This table gives change in volume per atom and distance to the site's neighbours for 20 point defects in crystals that contain germanium. Calculations done in VASP at the PBE level.

```
crystal,crystal structure,defect,change in volume (%),mean distance to neighbours (Å)
Mg5Ge,R32,"Zn-doped, cell of 24 atoms",-1.3,3.082
GeSn2C,R3m,14.3% P,-0.3,2.575
Mg2Ge,antifluorite,"As-doped, cell of 24 atoms",0.0,2.847
MgGe2O5,Pc,"N-doped, cell of 32 atoms",0.2,1.931
SiGe2Sn,P3m1,"As-doped, cell of 32 atoms",0.3,2.542
Si2GeSn,P3m1,"Al-doped, cell of 36 atoms",0.3,2.567
ZnGeN2,P3m1,"C-doped, cell of 36 atoms",0.3,1.942
Si3Ge7,R3m,"Ga-doped, cell of 30 atoms",0.5,2.453
Si2GeC,P3m1,"Ga-doped, cell of 36 atoms",0.6,2.226
Si4Ge2SnC3,P3m1,8.33% Ga,0.9,2.239
Si5GeSn4,Cm,12.5% Sb,0.9,2.690
Si4GeC3,P-43m,25% Al,2.1,2.143
Ca2ZnSi2Ge,Pmm2,"Mg-doped, cell of 24 atoms",2.2,2.511
Si7Ge3,Cm,16.7% In,2.3,2.602
SiGeSn2O8,Imm2,16.7% Bi,2.4,2.174
CaBe2Ge2,P4/nmm,"Pb-doped, cell of 30 atoms",3.0,2.576
SiGePbC,P3m1,"25% As, −2.4% biaxial strain in the (0001) plane",3.9,2.495
Co4SiGe3,R3,"25% Zn, +1% biaxial strain in the (0001) plane",4.5,2.683
Ge2SiN4,I-42d,"Bi-doped, cell of 28 atoms",4.9,2.197
Ge4Sn,I-4m2,12.5% Sb,7.2,2.801
```

Largest value of distance to the site's neighbours is for Zn-doped Mg5Ge (3.082 Å). Smallest is for N-doped MgGe2O5 (1.931 Å). Sorting by distance to the site's neighbours says little about change in volume per atom here. Si5GeSn4 with 12.5% Sb and Co4SiGe3 with 25% Zn barely differ in distance to the site's neighbours (2.690 Å, 2.683 Å). In change in volume per atom they are well apart (0.9 %, 4.5 %).